**Manganese-doped crystals: computed maximum atomic spin moment and gap between filled and empty levels**

Below are 8 manganese-doped crystals with their maximum atomic spin moment and gap between filled and empty levels. The values were calculated with PBEsol, using VASP.

```
crystal  crystal structure                                                               defect  max. spin moment of an atom (μB)  gap between filled and empty levels (eV)
MgZn3O4                 Cm                                           Mn-doped, cell of 48 atoms                              4.28                                       0.0
OsAs2                 Pnnm  Mn-doped, +0.5% biaxial strain in the (010) plane, cell of 24 atoms                              1.19                                       0.0
SiGe7                 Cmm2    Mn-doped, −1% biaxial strain in the (110) plane, cell of 32 atoms                              3.04                                       0.0
AlBO3                 R-3c                                           Mn-doped, cell of 40 atoms                              3.63                                       0.0
AlN               wurtzite                                           Mn-doped, cell of 72 atoms                              3.37                                       0.1
MgZnO2                P3m1                                           Mn-doped, cell of 36 atoms                              4.30                                       0.3
Si2N2O              Cmc2_1                                           Mn-doped, cell of 40 atoms                              2.54                                       0.4
ZrO2                P2_1/c                                           Mn-doped, cell of 24 atoms                              2.73                                       1.7
```

The maximum atomic spin moment is largest for Mn-doped MgZnO2 (4.30 μB) and smallest for Mn-doped OsAs2 (1.19 μB). I see no clear link between the maximum atomic spin moment and the gap between filled and empty levels here. For the 5 crystals that contain oxygen, the maximum atomic spin moment averages 3.50 μB. The remaining crystals average 2.53 μB.